The following table reports the surface energy, ionisation energy, electron affinity and minimum direct gap of 14 films that contain oxygen. All values were computed at the r2SCAN level with VASP 6.6.1.

```
crystal           crystal structure    film  surface energy (J/m²)  ionisation energy (eV)  electron affinity (eV)  minimum direct gap (eV)
K2HBrO(100)                  P2_1/m  19.0 Å                  0.221                   4.680                    0.66                      4.1
Na2TeO3(100)                   Pma2  15.9 Å                  0.409                   4.239                    1.30                      3.6
LaTaO4(010)                    P2/c  11.3 Å                  0.705                   7.036                    2.63                      4.5
ScTaO4(010)                    P2/c  11.3 Å                  1.055                   7.291                    2.79                      4.5
Lu4S5O(100)                      C2   9.8 Å                  0.723                   5.839                    2.92                      3.2
MgZnO2(11-20)                 P-6m2   3.5 Å                  1.213                   4.942                    2.99                      3.3
YNbO4(010)                     Imm2   9.9 Å                  0.806                   6.957                    3.09                      3.9
ScNbO4(001)                    P2/c   7.6 Å                  1.487                   6.771                    3.58                      3.2
HfO2(001)                      Pnma  13.0 Å                  1.276                   8.054                    3.85                      4.4
HfTiO4(100)                    Pmma   5.8 Å                  1.038                   6.780                    4.06                      3.0
AlInCu2O4(10-10)              P-3m1   5.3 Å                  0.740                   4.979                    4.08                      1.5
InHO2(100)                   Pmn2_1   6.7 Å                  1.296                   6.914                    4.71                      2.3
TaNO(001)                    P2_1/c   7.7 Å                  1.799                   7.114                    4.86                      2.3
HfSnO4(010)                    Pnc2   9.8 Å                  2.159                   7.935                    4.99                      2.9
```

In general, a larger minimum direct gap is accompanied by a smaller electron affinity. One departure from the trend involves HfO2(001) and Lu4S5O(100): HfO2(001) has the larger minimum direct gap of the two (4.4 eV versus 3.2 eV) but the larger electron affinity (3.85 eV versus 2.92 eV). Another departure concerns HfSnO4(010), whose minimum direct gap of 2.9 eV exceeds the 1.5 eV of AlInCu2O4(10-10), while its electron affinity of 4.99 eV is larger than the 4.08 eV obtained for AlInCu2O4(10-10).